### Computed defect formation energy and outward shift of the neighbours in a set of point defects in crystals that contain nitrogen

Calculations with PBE in VASP gave the defect formation energy and outward shift of the neighbours of 14 point defects in crystals that contain nitrogen, which are collected in the table.

| crystal | crystal structure | defect | defect formation energy (eV) | mean outward shift of neighbours (Å) |
|---|---|---|---|---|
| Ga2In2AsN3 | Pm | N vacancy (site 3 of 3), cell of 31 atoms | 1.59 | -0.041 |
| AlGaAsN | R3m | Al-on-Ga antisite, cell of 28 atoms | -0.73 | -0.030 |
| Nb4C3N | Fmm2 | N-on-C antisite (site 1 of 2), cell of 24 atoms | -2.08 | 0.005 |
| TaNbN2 | Pmm2 | N vacancy (next to 2 Nb and 4 Ta), cell of 31 atoms | 4.53 | 0.012 |
| ZrNbN2 | P-3m1 | N vacancy (next to 6 Zr), cell of 31 atoms | 3.39 | 0.030 |
| YSc2InN4 | P2/m | In-on-Sc antisite (site 1 of 2), cell of 32 atoms | 4.51 | 0.064 |
| Ti3CN2 | P-3m1 | N vacancy, cell of 23 atoms | 2.54 | 0.066 |
| SiGe2Sn3N8 | Imm2 | Sn-on-Ge antisite, cell of 28 atoms | 0.42 | 0.095 |
| ZrHfN2 | P-6m2 | Zr vacancy, cell of 35 atoms | 3.75 | 0.095 |
| MgSnN2 | P-6m2 | Sn vacancy, cell of 31 atoms | 6.21 | 0.108 |
| Si2GeN4 | P2_1/m | Si vacancy (site 1 of 2), cell of 27 atoms | 11.27 | 0.118 |
| Y3Sc2AlN6 | P3m1 | Sc vacancy (site 2 of 2), cell of 35 atoms | 9.31 | 0.172 |
| YAlIn2N4 | P3m1 | Al vacancy, +1.5% biaxial strain in the (0001) plane, cell of 31 atoms | 6.88 | 0.188 |
| MgZnSi2N4 | Pc | Si vacancy (site 2 of 2), cell of 31 atoms | 11.29 | 0.238 |

- Among these crystals the defect formation energy is highest for the Si vacancy in MgZnSi2N4 (11.29 eV) and lowest for the N-on-C antisite in Nb4C3N (-2.08 eV).
- In general, the outward shift of the neighbours is larger where the defect formation energy is higher.
- An exception is found in the N vacancy in TaNbN2 and the Sn-on-Ge antisite in SiGe2Sn3N8: the defect formation energy of the N vacancy in TaNbN2 is higher (4.53 eV against 0.42 eV), but its outward shift of the neighbours of 0.012 Å is smaller than the 0.095 Å of the Sn-on-Ge antisite in SiGe2Sn3N8.
- The mean defect formation energy is 7.66 eV among the 3 crystals that contain silicon and 3.63 eV among the remainder.

All defects are taken as neutral. Their energies are given for exchange of atoms with the pure elements.